Volume per atom and band gap of crystals that contain scandium

Unnamed-code calculations at the r2SCAN level gave the volume per atom and band gap of 8 crystals that contain scandium shown in the table. The mean atomic mass is not a result of the calculations. It follows directly from the chemical formula. These results do not indicate whether every listed crystal can be made. Some of the crystals exist only on paper.

| crystal | mean atomic mass (u) | volume per atom (Å³) | band gap (eV) |
|---|---|---|---|
| ScZn2Au (Heusler) | 93.2 | 16.060 | 0.0 |
| ScIn4SbAs5N (P3m1) | 84.6 | 27.227 | 0.0 |
| KScHf2O6 (Amm2) | 53.7 | 13.775 | 4.0 |
| Sc2Al2As3N (I4/mmm) | 47.8 | 17.521 | 0.0 |
| Y2Sc2GaIn2N7 (Imm2) | 47.5 | 12.484 | 1.6 |
| ScNb3Al12 (P4mm) | 40.5 | 16.081 | 0.0 |
| Sc3GaO6 (R-3) | 30.1 | 11.634 | 4.8 |
| ScAl3C3 (P6_3/mmc) | 23.1 | 11.580 | 0.3 |

There is a tendency for the band gap to be smaller in crystals whose volume per atom is larger. KScHf2O6 has a larger volume per atom than ScAl3C3 (13.775 Å³ against 11.580 Å³), but its band gap is larger (4.0 eV against 0.3 eV). Of the crystals in the table, 3 contain aluminium. Their mean band gap is 0.1 eV, while that of the others is 2.1 eV.